**Films that contain oxygen compared by electron affinity, minimum direct gap and ionisation energy**

What follows is a table of electron affinity, minimum direct gap and ionisation energy for 14 films that contain oxygen, all of it calculated with revTPSS in VASP. I used crystal structures that had already been relaxed with r2SCAN.

```json
[
  {"crystal": "SnO2(001)", "crystal structure": "P4_2/mnm", "film": "8.0 Å", "electron affinity (eV)": 5.6, "minimum direct gap (eV)": 0.71, "ionisation energy (eV)": 6.3},
  {"crystal": "TaRhO4(110)", "crystal structure": "I4_1md", "film": "9.5 Å", "electron affinity (eV)": 5.8, "minimum direct gap (eV)": 0.74, "ionisation energy (eV)": 6.5},
  {"crystal": "SiGeO4(001)", "crystal structure": "P-42_1m", "film": "16.8 Å", "electron affinity (eV)": 5.0, "minimum direct gap (eV)": 1.27, "ionisation energy (eV)": 6.3},
  {"crystal": "NaNO2(110)", "crystal structure": "Imm2", "film": "12.1 Å", "electron affinity (eV)": 3.0, "minimum direct gap (eV)": 2.77, "ionisation energy (eV)": 5.8},
  {"crystal": "PbSO3(010)", "crystal structure": "P2_1/m", "film": "8.0 Å", "electron affinity (eV)": 3.2, "minimum direct gap (eV)": 2.77, "ionisation energy (eV)": 6.0},
  {"crystal": "MgTi2O5(001)", "crystal structure": "Cmcm", "film": "15.0 Å", "electron affinity (eV)": 3.6, "minimum direct gap (eV)": 2.79, "ionisation energy (eV)": 6.0},
  {"crystal": "NaIO4(001)", "crystal structure": "I4_1/a", "film": "5.9 Å", "electron affinity (eV)": 5.5, "minimum direct gap (eV)": 2.82, "ionisation energy (eV)": 8.3},
  {"crystal": "ZrO2(100)", "crystal structure": "P4_2/nmc", "film": "9.0 Å", "electron affinity (eV)": 1.9, "minimum direct gap (eV)": 3.22, "ionisation energy (eV)": 5.1},
  {"crystal": "KNO3(11-20)", "crystal structure": "R3m", "film": "11.0 Å", "electron affinity (eV)": 2.7, "minimum direct gap (eV)": 3.33, "ionisation energy (eV)": 6.1},
  {"crystal": "ZrHfO4(010)", "crystal structure": "Pc", "film": "5.2 Å", "electron affinity (eV)": 3.1, "minimum direct gap (eV)": 4.20, "ionisation energy (eV)": 7.3},
  {"crystal": "Li2SiO3(110)", "crystal structure": "Cmc2_1", "film": "9.3 Å", "electron affinity (eV)": 1.2, "minimum direct gap (eV)": 4.58, "ionisation energy (eV)": 5.7},
  {"crystal": "SiO2(100)", "crystal structure": "rutile", "film": "10.5 Å", "electron affinity (eV)": 3.6, "minimum direct gap (eV)": 4.99, "ionisation energy (eV)": 8.6},
  {"crystal": "KClO3(010)", "crystal structure": "P2_1/m", "film": "8.4 Å", "electron affinity (eV)": 1.1, "minimum direct gap (eV)": 5.51, "ionisation energy (eV)": 6.6},
  {"crystal": "CsClO4(001)", "crystal structure": "F-43m", "film": "16.2 Å", "electron affinity (eV)": 1.1, "minimum direct gap (eV)": 5.99, "ionisation energy (eV)": 7.1}
]
```

I see a general tendency for the electron affinity to be smaller when the minimum direct gap is larger. It is a tendency, not a law. The tendency does not hold for SiO2(100) compared with ZrO2(100). Although the minimum direct gap of SiO2(100) is larger (4.99 eV against 3.22 eV), its electron affinity, 3.6 eV, is larger than the 1.9 eV of ZrO2(100).